Defect formation energy and gap between filled and empty levels of point defects in crystals that contain boron

Listed here are 12 point defects in crystals that contain boron together with their defect formation energy and gap between filled and empty levels, each obtained from a PBE calculation in Quantum ESPRESSO.

| crystal | crystal structure | defect | defect formation energy (eV) | gap between filled and empty levels (eV) |
|---|---|---|---|---|
| Al2Ga2BP5 | R3m | P-on-Ga antisite (site 2 of 2), cell of 30 atoms | 2.5 | 0.000 |
| BC2N | Pmm2 | B-on-C antisite (next to 2 C and 2 N), cell of 32 atoms | -1.1 | 0.000 |
| BP | wurtzite | B-on-P antisite, cell of 36 atoms | 4.0 | 0.000 |
| AlBAs2 | P-4m2 | As vacancy, cell of 31 atoms | 2.5 | 0.000 |
| B4P3N | Pmm2 | P vacancy (site 2 of 2), cell of 31 atoms | 4.8 | 0.000 |
| RbBe2BO3F2 | R32 | Be vacancy, cell of 35 atoms | 10.1 | 0.061 |
| CsBe2BO3F2 | R32 | Be vacancy, cell of 35 atoms | 10.0 | 0.076 |
| BN | I-4m2 | B vacancy, −2% biaxial strain in the (001) plane, cell of 31 atoms | 5.4 | 0.138 |
| B2PN | R3m | P-on-B antisite (next to 3 N and 1 P), cell of 28 atoms | 2.3 | 0.364 |
| AlB2N3 | Cm | N vacancy (next to 1 B), cell of 29 atoms | 4.2 | 0.436 |
| B4PN3 | P-43m | P-on-N antisite, cell of 64 atoms | 2.4 | 1.465 |
| B2SeC | R3m | Se vacancy, cell of 27 atoms | 0.4 | 1.490 |

Across these crystals, knowing the gap between filled and empty levels says little about the defect formation energy. The energies listed are for neutral defects, with atoms exchanged against the pure elements.